Maximum atomic spin moment and degree of spin polarisation near the Fermi level of crystals that contain germanium

For 6 crystals that contain germanium, the table gives the maximum atomic spin moment and degree of spin polarisation near the Fermi level as calculated with AM05. The calculations were run in VASP 6.6.1. The crystal structures were relaxed beforehand with a different method, PBEsol. Unlike the other columns, the mean atomic mass was not calculated but taken from the formula.

```
crystal             mean atomic mass (u)  max. spin moment of an atom (μB)  degree of spin polarisation (%)
ZrFe2Ge2 (I4/mmm)                     70                              0.98                            51.93
Co3SiGe (Cmcm)                        56                              0.59                            14.56
Mn3Ge (Cu3Au type)                    59                              1.66                            61.18
Co3Ge2S2 (R-3m)                       55                              0.04                             3.10
Mn3Ge (P6_3/mmc)                      59                              1.43                            52.96
Fe2Ge (P6_3/mmc)                      61                              2.25                            40.85
```

As a rule, a higher degree of spin polarisation near the Fermi level goes with a larger maximum atomic spin moment in this table, with some exceptions. This does not hold for Mn3Ge (P6_3/mmc) and Fe2Ge. Although Mn3Ge (P6_3/mmc) has a higher degree of spin polarisation near the Fermi level, 52.96 % against 40.85 %, its maximum atomic spin moment of 1.43 μB is smaller than the 2.25 μB of Fe2Ge. Fe2Ge has the largest maximum atomic spin moment in the table, 2.25 μB, and Co3Ge2S2 the smallest, 0.04 μB.